Density of states near the Fermi level, distance to the site's neighbours and change in volume per atom of point defects in crystals that contain thallium

Below are 10 point defects in crystals that contain thallium. Their density of states near the Fermi level, distance to the site's neighbours and change in volume per atom were calculated using PBE as implemented in VASP.

| crystal | crystal structure | defect | DOS within 0.4 eV of the Fermi level (states/eV per atom) | mean distance to neighbours (Å) | change in volume (%) |
|---|---|---|---|---|---|
| MnCrTl2Cl6 | P4/mmm | 8.33% O | 0.223 | 1.8505 | -3.951 |
| Tl6BiSb5 | P-4m2 | Pb-doped, cell of 24 atoms | 0.243 | 2.9995 | 1.019 |
| LiTlPd2 | I4/mmm | Cd-doped, cell of 32 atoms | 0.275 | 2.8469 | -0.510 |
| TlCu2Te2 | I4/mmm | Ni-doped, cell of 25 atoms | 0.409 | 2.6901 | -0.746 |
| YMgTl | P-62m | 16.7% Al | 0.420 | 3.2719 | -0.966 |
| Tl2Au | I4/mcm | 25% Pb | 0.433 | 3.5703 | -0.677 |
| In3TlBi3Sb | Amm2 | 16.7% Zn | 0.436 | 2.9350 | -1.895 |
| Tl | hcp | Pb-doped, −1% biaxial strain in the (0001) plane, cell of 36 atoms | 0.458 | 3.5313 | -0.135 |
| Li4La2InTl | R-3m | Zn-doped, cell of 32 atoms | 0.460 | 3.0620 | -0.547 |
| InTl | R-3m | 6.25% Cd | 0.667 | 3.4187 | -0.227 |

At the top end, InTl with 6.25% Cd reaches a density of states near the Fermi level of 0.667 states/eV per atom, and at the bottom end MnCrTl2Cl6 with 8.33% O has 0.223 states/eV per atom. Crystals with a higher density of states near the Fermi level tend to have a larger distance to the site's neighbours as well.

One exception is Zn-doped Li4La2InTl, whose density of states near the Fermi level of 0.460 states/eV per atom is higher than the 0.433 states/eV per atom of Tl2Au with 25% Pb, whilst its distance to the site's neighbours, 3.0620 Å, is smaller than 3.5703 Å. Averaged over the 3 crystals that contain indium, the density of states near the Fermi level is 0.521 states/eV per atom. For the others it is 0.352 states/eV per atom.